Point defects in crystals that contain arsenic: change in volume per atom and distance to the site's neighbours

For 13 point defects in crystals that contain arsenic, the table gives change in volume per atom and distance to the site's neighbours as calculated with r2SCAN in VASP 6.6.1.

```
crystal       crystal structure                      defect  change in volume (%)  mean distance to neighbours (Å)
Al4As3P                     R3m   O-doped, cell of 32 atoms                -1.974                             2.27
CuAsS                      Pnma                       25% P                -2.498                             2.30
AlInAs2                   P-4m2  Zn-doped, cell of 32 atoms                -0.092                             2.47
Sr3AlAs3                   Cmce  Ga-doped, cell of 28 atoms                -0.024                             2.51
SrCu2As2                 I4/mmm  Li-doped, cell of 25 atoms                 0.406                             2.53
Ga3In2Sb2As3                R3m  Ge-doped, cell of 30 atoms                -1.753                             2.55
ZnSnAs2                   I-42d                     12.5% S                 0.404                             2.55
Ga2AsP                    P-4m2                      25% Hg                 5.054                             2.59
GaIn5As6                  P-4m2  Sn-doped, cell of 48 atoms                 1.580                             2.68
TaNb3Sb2As2                Pmm2                     8.33% W                -0.546                             2.73
GaIn4As5                   Imm2                      20% Sn                 4.163                             2.84
CaZn2As2                  P-3m1  Sb-doped, cell of 30 atoms                 3.755                             2.85
AlInSbAs                   P3m1                      25% Te                 4.302                             2.90
```

The change in volume per atom mostly rises with the distance to the site's neighbours: a larger distance to the site's neighbours tends to mean a larger change in volume per atom. Exceptions exist. For TaNb3Sb2As2 with 8.33% W, the distance to the site's neighbours is 2.73 Å and the change in volume per atom -0.546 %, for Li-doped SrCu2As2 they are 2.53 Å and 0.406 %, so the distance to the site's neighbours of TaNb3Sb2As2 with 8.33% W is larger while its change in volume per atom is smaller. The change in volume per atom ranges from -2.498 % for CuAsS with 25% P to 5.054 % for Ga2AsP with 25% Hg.